### Calculated net spin moment per atom and band gap of crystals of space group P1

We report the net spin moment per atom and band gap of 6 crystals of space group P1. The values were obtained from PBEsol calculations in VASP. The calculations used structures that had previously been relaxed with PBE. The column for mean atomic mass is derived from the formula, not from the calculations. As is usual for PBEsol, the calculated band gaps tend to be smaller than measured ones.

```
crystal,mean atomic mass (u),net moment per atom (μB),band gap (eV)
Na3LiFe4O8,26.7,0.00,1.411
Na3LiFe4S8,34.7,0.00,0.493
Ti2TaVO8,38.0,0.17,0.000
Na3LiFe4Se8,58.2,0.00,0.441
TaVTeSe7,91.2,0.04,0.000
Fe2NiPdPt2,111.2,1.27,0.000
```

The band gap decreases steadily along the series Na3LiFe4O8 1.411 eV, Na3LiFe4S8 0.493 eV, Na3LiFe4Se8 0.441 eV, in which a single element moves down its group. There is a tendency for the band gap to be smaller where the net spin moment per atom is larger.